**Crystals of space group I-4m2: band gaps**

The table below lists the band gaps of 12 crystals of space group I-4m2, as calculated with HSE06 in VASP. All structures were first relaxed with PBEsol, and the calculations were then performed on them. Of the quantities listed, only the mean atomic mass is obtained from the formula rather than from the calculations.

\begin{tabular}{lrr}
\hline
crystal & band gap (eV) & mean atomic mass (u) \\
\hline
Zn5TeS4 & 2.14 & 58.3 \\
Al3As2P & 2.14 & 43.6 \\
Ga2AgAsS2 & 1.20 & 64.4 \\
ZrHfGe2O8 & 6.23 & 45.2 \\
AlIn2Sb2P & 0.96 & 88.5 \\
Be2Cd3Se4S & 2.04 & 70.3 \\
AlSb & 0.00 & 74.4 \\
ZnCd2SeS2 & 2.12 & 72.2 \\
GaSb & 0.00 & 95.7 \\
Hg5TeS4 & 0.00 & 125.9 \\
Cd5TeS4 & 1.44 & 81.8 \\
HfTiSi2O8 & 4.24 & 34.2 \\
\hline
\end{tabular}

The band gap decreases at every step of the series Zn5TeS4 2.14 eV, Cd5TeS4 1.44 eV, Hg5TeS4 0.00 eV, in which one element is replaced by the next one down its group. A tendency can be seen in the table: a higher mean atomic mass mostly comes with a smaller band gap.

Compare AlIn2Sb2P with AlSb. The mean atomic mass is higher for AlIn2Sb2P (88.5 u, against 74.4 u), while the band gap of AlIn2Sb2P is larger (0.96 eV, against 0.00 eV). The 3 crystals that contain antimony have a mean band gap of 0.32 eV, while the others have one of 2.39 eV.